We calculated the densities of states near the Fermi level of 8 crystals that contain zinc with LDA, using GPAW, and the results are collected in the table. For the structures themselves we relied on a previous relaxation with rev-vdW-DF2. The column for mean atomic mass is determined by the formula alone, not by the calculations.

| crystal | DOS within 0.2 eV of the Fermi level (states/eV per atom) | mean atomic mass (u) |
|---|---|---|
| CaZnSn2Se4 (P4mm) | 0.2 | 82.35 |
| Mg2Zn2Te2SeS (P4mm) | 0.1 | 68.20 |
| ZnSiGe2O5 (P3m1) | 0.1 | 35.41 |
| ZnSnS2 (P4mm) | 0.2 | 62.05 |
| Cu2ZnSnSe4 (P4mm) | 0.5 | 78.38 |
| ZnGeO2 (P4/nmm) | 0.1 | 42.50 |
| ZnSnSe2 (P4mm) | 0.3 | 85.51 |
| ZnSnTe2 (P4mm) | 0.4 | 109.82 |

The series ZnSnS2 0.2 states/eV per atom, ZnSnSe2 0.3 states/eV per atom, ZnSnTe2 0.4 states/eV per atom replaces one element by the next one down its group, and the density of states near the Fermi level grows at every step. As a rule, though not a strict one, the crystals with a higher density of states near the Fermi level are also those with a higher mean atomic mass.

One exception is Cu2ZnSnSe4 compared with ZnSnSe2. Although the density of states near the Fermi level of Cu2ZnSnSe4 is higher, at 0.5 states/eV per atom against 0.3 states/eV per atom, its mean atomic mass of 78.38 u is lower than the 85.51 u of ZnSnSe2. The 5 crystals that contain tin have a mean density of states near the Fermi level of 0.3 states/eV per atom, the others one of 0.1 states/eV per atom.